For 9 crystals that contain strontium, this entry gives net spin moment per atom, degree of spin polarisation near the Fermi level and density of states near the Fermi level as obtained from r2SCAN calculations in the unnamed code. All structures were first relaxed with PBEsol. The column of mean atomic masses is taken from the formulas and not from the calculations.

```
crystal    structure  mean atomic mass (u)  net moment per atom (μB)  degree of spin polarisation (%)  DOS within 0.2 eV of the Fermi level (states/eV per atom)
Sr2HfRuO6       I4/m                    55                      0.20                           100.00                                                       0.27
Sr2ZrRuO6       I4/m                    46                      0.20                           100.00                                                       0.26
Sr2CrO4       I4/mmm                    42                      0.29                           100.00                                                       0.37
Sr2TiFeO6     P4/mmm                    37                      0.37                            24.83                                                       0.09
SrCaRu2O6      I-42m                    43                      0.40                            98.46                                                       0.27
SrRuO3        I4/mcm                    47                      0.40                            94.39                                                       0.24
SrHfFe2O6        R32                    47                      0.91                            24.65                                                       0.37
SrFeTeO         Cmcm                    72                      0.96                             7.47                                                       0.33
SrMnTeO         Cmcm                    72                      0.97                            15.22                                                       0.26
```

Close in degree of spin polarisation near the Fermi level at 24.83 % and 24.65 %, Sr2TiFeO6 and SrHfFe2O6 stand well apart in net spin moment per atom, at 0.37 μB and 0.91 μB. Crystals with a higher degree of spin polarisation near the Fermi level tend to have a smaller net spin moment per atom. Against the trend, SrCaRu2O6 combines a higher degree of spin polarisation near the Fermi level than Sr2TiFeO6 (98.46 % versus 24.83 %) with a larger net spin moment per atom (0.40 μB versus 0.37 μB). Among the 4 crystals that contain ruthenium, the net spin moment per atom averages 0.30 μB. The remaining crystals average 0.70 μB.